Calculations with revPBE in SIESTA 5.4.2 gave the band gap and minimum optical phonon frequency of 7 crystals that contain calcium, which the table reports.

| crystal | structure | band gap (eV) | min. optical phonon at Γ (cm⁻¹) |
|---|---|---|---|
| Ca3SnO | Pm-3m | 0.0 | 81.16 |
| CaPbO2 | Pmma | 1.0 | 73.30 |
| Ca2N | R-3m | 0.0 | 166.55 |
| CaCdSeS | Pmm2 | 1.8 | 48.87 |
| Ca2ZrSnO6 | P4/mmm | 2.0 | -144.28 |
| Ca3PbO | Pm-3m | 0.0 | 67.24 |
| CaAg2O2 | C2/c | 1.3 | 42.51 |

In the table, the minimum optical phonon frequency of Ca2N (166.55 cm⁻¹) is the highest, and that of Ca2ZrSnO6 (-144.28 cm⁻¹) the lowest. In most cases, a larger band gap goes with a lower minimum optical phonon frequency. CaPbO2 and Ca3PbO depart from this tendency. The band gap of CaPbO2 is larger (1.0 eV against 0.0 eV), but its minimum optical phonon frequency is higher (73.30 cm⁻¹ against 67.24 cm⁻¹). revPBE usually gives band gaps below the measured values. Phonon frequencies below zero in this table are imaginary frequencies written with a negative sign. They indicate that this form of the structure is not stable.